### Table of densities of states near the Fermi level for crystals that contain nickel

Calculations with PBEsol in CP2K yield the densities of states near the Fermi level of the 11 crystals that contain nickel in the table. Before these calculations, the structures were relaxed with r2SCAN. The mean atomic mass is not a result of the calculations but follows from the formula.

```
crystal   structure  mean atomic mass (u)  DOS within 0.2 eV of the Fermi level (states/eV per atom)
NiHO2          Cmcm                 22.92                                                       0.33
TiNiGe        P-62m                 59.73                                                       0.67
NiPdSi2        Pmmn                 55.32                                                       0.27
Al3NiRh2      P-3m1                 57.58                                                       0.64
In2Ni3Sb     P6/mmm                 87.91                                                       0.69
SrNiO2         Cmcm                 44.58                                                       0.55
LuNi2Si2     I4/mmm                 69.71                                                       0.62
Y2Ni2Ge        Immm                 73.57                                                       0.75
NiPdSi2      Pmn2_1                 55.32                                                       0.30
Al5Ni          C2/m                 32.27                                                       0.38
In2Ni3Au     P6/mmm                100.45                                                       0.82
```

On the whole, the density of states near the Fermi level rises with the mean atomic mass, though not in every case. A counterexample is NiPdSi2 (Pmmn), whose mean atomic mass of 55.32 u is higher than the 32.27 u of Al5Ni, while its density of states near the Fermi level, 0.27 states/eV per atom, is lower than the 0.38 states/eV per atom found for Al5Ni. At the extremes of density of states near the Fermi level stand In2Ni3Au with 0.82 states/eV per atom and NiPdSi2 (Pmmn) with 0.27 states/eV per atom. Averaged over the 3 crystals that contain silicon, the density of states near the Fermi level is 0.40 states/eV per atom, against 0.60 states/eV per atom for the rest.